**Volume per atom and density across a set of crystals with the hcp structure**

The table below lists the volume per atom and density of 12 crystals with the hcp structure, all calculated with PBE in the unnamed code.

| crystal | volume per atom (Å³) | density (g/cm³) |
|---|---|---|
| Na | 37.04 | 1.03 |
| S | 17.09 | 3.12 |
| Re | 14.96 | 20.68 |
| Mn | 10.71 | 8.52 |
| Ti | 17.42 | 4.57 |
| As | 19.29 | 6.45 |
| Ni | 10.91 | 8.93 |
| Mo | 16.12 | 9.88 |
| Cs | 116.55 | 1.89 |
| Gd | 33.84 | 7.77 |
| Nb | 18.67 | 8.26 |
| Sn | 27.79 | 7.09 |

The two ends of the range in volume per atom are marked by Cs, with 116.55 Å³, and by Mn, with 10.71 Å³. Sorting the crystals by density reveals a general tendency for the volume per atom to be smaller where the density is higher. Comparing Gd with S shows a departure from the tendency: Gd has the higher density (7.77 g/cm³ versus 3.12 g/cm³) but the larger volume per atom (33.84 Å³ versus 17.09 Å³). The larger volume per atom of Gd would by itself make it less dense than S. Its atoms, however, are heavier on average (157.2 u against 32.1 u), and this more than compensates, so that Gd ends up with the higher density.

The densities from PBE are usually slightly too low, since the volumes it gives are slightly larger than measured ones.